Calculated electron affinity and ionisation energy of sheets that contain selenium

The table summarizes PW91 results from GPAW for the electron affinity and ionisation energy of 6 sheets that contain selenium. All calculations start from structures that had already been relaxed with rev-vdW-DF2.

```
crystal                     form  electron affinity (eV)  ionisation energy (eV)
WMoTe3Se                2 layers                     3.6                   4.515
PbSe                single layer                     3.2                   4.479
GeSe                    2 layers                     3.6                   4.611
WSe2      turned 180°, Se over W                     3.6                   5.031
Ge2SeS                  2 layers                     3.5                   4.695
MoSe2                   4 layers                     4.1                   5.080
```

Looking down the table, the crystals with a higher ionisation energy mostly show a larger electron affinity as well. Ge2SeS does not fit this tendency: its ionisation energy is higher than that of WMoTe3Se (4.695 eV against 4.515 eV), yet its electron affinity is smaller (3.5 eV against 3.6 eV). Among these crystals, MoSe2 has the highest ionisation energy at 5.080 eV, while PbSe has the lowest at 4.479 eV.